The following table summarises calculated band gaps for 7 crystals that contain oxygen, obtained with AM05 in SIESTA 5.4.2. All structures entering these calculations had previously been relaxed with PBEsol. Unlike the other columns, the mean atomic mass does not come from the calculations. It is fixed by the formula of each crystal.

| crystal | structure | mean atomic mass (u) | band gap (eV) |
|---|---|---|---|
| SiO2 | Pna2_1 | 20 | 6.1 |
| HfSiO4 | P2 | 45 | 4.8 |
| Ba2Zr2Ti3O12 | R-3 | 42 | 3.0 |
| AlInO3 | P6_3/mmc | 38 | 2.3 |
| BaTi2PbO6 | Fm-3m | 54 | 1.8 |
| TaNb3N4O4 | P1 | 48 | 1.6 |
| BaSr3Sn4O12 | Pmm2 | 53 | 1.5 |

On the whole, the mean atomic mass runs against the band gap, with crystals of larger band gap mostly showing a lower mean atomic mass. Comparing HfSiO4 with AlInO3 shows a departure from the tendency: HfSiO4 has the larger band gap (4.8 eV versus 2.3 eV) but the higher mean atomic mass (45 u versus 38 u).

Taking the 3 crystals that contain barium as one group, their mean band gap comes to 2.1 eV, against 3.7 eV for all other crystals in the table. Among all entries, the largest band gap is found for SiO2 and the smallest band gap for BaSr3Sn4O12, with values of 6.1 eV and 1.5 eV respectively.